This table covers 13 crystals of space group P6_3/mmc. Its columns give the elastic constant C13, elastic constant C12, effective hole mass and shear modulus. The numbers come from PBEsol calculations run in the unnamed plane-wave code.

| crystal | C13 (GPa) | C12 (GPa) | hole mass (mₑ) | shear modulus (GPa) |
|---|---|---|---|---|
| Rb3Cr2Cl9 | 5.09 | 9.0 | 3.99 | 6.56 |
| Rb3Mo2Cl9 | 5.62 | 9.0 | 3.24 | 6.43 |
| Rb3W2Cl9 | 7.78 | 9.1 | 1.60 | 7.46 |
| RbBiTe2 | 18.46 | 18.6 | 1.17 | 14.60 |
| ScTlS2 | 35.35 | 33.0 | 0.30 | 32.18 |
| AlAuS2 | 55.61 | 39.6 | 0.61 | 31.47 |
| LuAuO2 | 109.85 | 68.3 | 0.64 | 31.37 |
| C | 18.19 | 106.8 | 0.44 | 533.39 |
| NaTaO2 | 57.38 | 112.2 | 0.63 | 113.33 |
| LiTaO2 | 46.43 | 119.0 | 0.65 | 113.93 |
| Zn2AlInO5 | 120.73 | 134.6 | 1.25 | 55.72 |
| Hf2SN2 | 106.25 | 167.2 | 0.43 | 78.46 |
| MgWN2 | 93.99 | 169.4 | 0.37 | 207.28 |

There is a tendency in the table. Crystals with a larger effective hole mass generally show a lower shear modulus. It holds for most crystals, but not necessarily for all. Be careful with this trend. For LiTaO2, the effective hole mass is 0.65 mₑ and the shear modulus is 113.93 GPa. For ScTlS2, the effective hole mass is 0.30 mₑ and the shear modulus is 32.18 GPa. Here the larger effective hole mass comes with a shear modulus that is higher. Which crystal has the largest effective hole mass? The answer is Rb3Cr2Cl9, with 3.99 mₑ. The smallest effective hole mass is found for ScTlS2, with 0.30 mₑ.